Crystals of space group I-42m that contain selenium: density, lattice parameter a and formation energy

The table holds calculated density, lattice parameter a and formation energy. It covers 13 crystals of space group I-42m that contain selenium. The calculations used PET-OMat-S in UPET 0.3.1.

```
crystal,density (g/cm³),a (Å),formation energy (eV/atom)
CdCu2GeSe4,5.460,5.823,-0.34
Mg2GaAgSe4,4.273,6.053,-0.85
CoCu2GeSe4,5.417,5.609,-0.20
Ca2GaCuSe4,3.825,6.084,-1.04
CoCu2PbSe4,6.227,5.871,-0.20
Cu2ZnSnSe4,5.454,5.756,-0.39
FeCu2SnSe4,5.450,5.763,-0.24
CoCu2SnSe4,5.547,5.741,-0.24
Cu3AsSe4,5.463,5.626,-0.15
CaCu2GeSe4,4.686,6.185,-0.62
TaCu3Se4,6.396,5.642,-0.34
Al3GaSe4,4.089,7.849,-0.37
GaIn3Se4,5.429,8.170,-0.48
```

The largest lattice parameter a belongs to GaIn3Se4, at 8.170 Å. The smallest lattice parameter a belongs to CoCu2GeSe4, at 5.609 Å. As a rule, the lattice parameter a is smaller where the formation energy is higher. The rule is not strict. Not every pair fits. For CoCu2PbSe4 the formation energy is -0.20 eV/atom and the lattice parameter a is 5.871 Å. For TaCu3Se4 they are -0.34 eV/atom and 5.642 Å. The lattice parameter a of CoCu2PbSe4 is larger, although its formation energy is higher. The tendency also fails for Al3GaSe4 compared with Mg2GaAgSe4. Al3GaSe4 has the higher formation energy (-0.37 eV/atom against -0.85 eV/atom). Its lattice parameter a is nevertheless larger (7.849 Å against 6.053 Å). Series: CoCu2GeSe4 5.609 Å, CoCu2SnSe4 5.741 Å, CoCu2PbSe4 5.871 Å. One element is replaced by the next one down its group. Each time the lattice parameter a grows. Crystals that contain copper: 10 entries, mean lattice parameter a 5.810 Å. All others: mean lattice parameter a 7.357 Å.